### Table of band gap and effective hole mass for crystals of space group Immm

This entry lists 8 crystals of space group Immm together with their band gap and effective hole mass, which I obtained from PBE calculations in GPAW 26.7.0. Before these calculations I relaxed the structures with PBEsol.

| crystal | band gap (eV) | hole mass (mₑ) |
|---|---|---|
| Hf3TiO8 | 2.667 | 2.049 |
| Si2GeSnO8 | 2.507 | 1.357 |
| SiGeSn2O8 | 1.497 | 1.381 |
| Si3SnO8 | 3.348 | 1.352 |
| Hf3SnO8 | 2.598 | 1.885 |
| Hf2GeSnO8 | 2.087 | 1.691 |
| TiSi3O8 | 1.832 | 1.475 |
| SiGe3O8 | 2.285 | 1.296 |

I see no clear relation between the band gap and the effective hole mass in this table. Mean band gap: 2.094 eV over the 4 crystals that contain germanium, 2.611 eV over the rest. The band gap ranges from 1.497 eV for SiGeSn2O8 to 3.348 eV for Si3SnO8.

Some of these crystals exist only on paper, and calculations like these do not show which of them can be made.